## Elastic constant C12, longitudinal speed of sound and band gap of crystals that contain oxygen

The elastic constant C12, longitudinal speed of sound and band gap in this table came from PBEsol calculations run in the unnamed plane-wave code, one for each of the 8 crystals that contain oxygen.

```
crystal,structure,C12 (GPa),longitudinal speed of sound (km/s),band gap (eV)
Y2O3,P-3m1,149.4,6.23,4.13
Ba2InSbO6,P4/mmm,82.7,5.83,0.00
MgCr2O4,spinel,154.0,8.00,0.75
MgZn5O6,P3m1,119.9,6.10,0.95
YAlO3,R32,154.8,7.71,4.14
BaCaAlRuO6,F-43m,117.6,7.31,0.00
RuO2,Pa-3,218.1,8.19,0.00
Ba3Lu2O6,I4/mmm,96.4,4.54,2.40
```

For MgCr2O4 and YAlO3 the elastic constant C12 was practically the same (154.0 GPa and 154.8 GPa), while the band gap was not, with 0.75 eV for MgCr2O4 and 4.14 eV for YAlO3. Here band gap did not follow elastic constant C12 in either direction in any clear way.